A comparison of density and mean nearest-neighbour distance across crystals of space group Pm that contain phosphorus

For this report I calculated the density and mean nearest-neighbour distance of 8 crystals of space group Pm that contain phosphorus, using PBE in VASP, and the results are gathered in the table below. Unlike the other columns, the mean atomic mass comes straight from the formula rather than from the calculations.

| crystal | density (g/cm³) | mean nearest-neighbour distance (Å) | mean atomic mass (u) |
|---|---|---|---|
| In3BiAsP | 5.75 | 2.68 | 109.89 |
| Al4Bi2AsP | 4.81 | 2.52 | 78.97 |
| Si3P2N2 | 3.02 | 1.94 | 24.89 |
| Al2Ga2AsPN2 | 4.11 | 2.06 | 40.91 |
| TaNbSbPS2 | 6.96 | 2.51 | 81.78 |
| AlB3Sb2P2 | 4.45 | 2.05 | 45.61 |
| Al3GaAs2P2 | 3.39 | 2.41 | 45.31 |
| Al4GaInB2P8 | 3.09 | 2.21 | 35.12 |

- The density ranges from 3.02 g/cm³ for Si3P2N2 up to 6.96 g/cm³ for TaNbSbPS2.
- There is a general tendency for the mean atomic mass to be higher where the density is higher.
- Al2Ga2AsPN2 and Al3GaAs2P2 are a case where the tendency fails, since Al2Ga2AsPN2 has the higher density (4.11 g/cm³ compared with 3.39 g/cm³) but a mean atomic mass that is lower (40.91 u compared with 45.31 u).
- Although the atoms of Al3GaAs2P2 are heavier, it is the less dense of the two because they take up more room, with a volume per atom of 22.2 Å³ compared with 16.5 Å³ for Al2Ga2AsPN2. Density is the mean atomic mass divided by the volume per atom, so this fully accounts for the difference.
- The 3 crystals that contain gallium have a mean density of 3.53 g/cm³, whereas the others have a mean of 5.00 g/cm³.

This type of calculation does not establish that every crystal listed can be made. Some of them exist only on paper.